**Table of shear modulus, elastic constant C13 and mean nearest-neighbour distance for crystals that contain silicon**

Calculations with rigid-ion Morse in LAMMPS gave the shear modulus, elastic constant C13 and mean nearest-neighbour distance of 13 crystals that contain silicon, which are collected in the table below.

| crystal | structure | shear modulus (GPa) | C13 (GPa) | mean nearest-neighbour distance (Å) |
|---|---|---|---|---|
| SiO2 | rutile | 144.5 | 247.6 | 1.812 |
| SiO2 | P4_2/mnm | 144.5 | 247.6 | 1.812 |
| Zn4SiGeSn2O12 | R3 | 101.9 | 134.8 | 1.914 |
| Zr2TiSiO8 | I-4 | 104.3 | 130.4 | 1.800 |
| SiSn3O8 | R-3 | 111.8 | 124.1 | 1.923 |
| Mg3SiO5 | P4/nmm | 71.0 | 118.2 | 1.797 |
| Sr2SiO4 | I4/mmm | 54.2 | 116.3 | 2.059 |
| Mg4SiSnO8 | I-4 | 25.7 | 103.4 | 1.815 |
| MgSiO3 | R3c | 93.3 | 97.7 | 1.804 |
| SiGeSn2O8 | P-4m2 | 21.7 | 87.7 | 1.706 |
| Mg4Ti2SiGeO12 | R3 | 81.8 | 84.0 | 1.876 |
| SnSiO4 | P-3m1 | 26.8 | 70.3 | 1.732 |
| Ba6SiSnO10 | I-42m | 32.0 | 44.3 | 2.183 |

Crystals with a higher elastic constant C13 tended to have a higher shear modulus as well. This tendency did not hold for Mg4SiSnO8 and Mg4Ti2SiGeO12. Although Mg4SiSnO8 had the higher elastic constant C13 (103.4 GPa against 84.0 GPa), its shear modulus of 25.7 GPa was lower than the 81.8 GPa of Mg4Ti2SiGeO12. For the 6 crystals in the table that contain tin, the elastic constant C13 averaged 94.1 GPa. The remaining crystals averaged 148.8 GPa.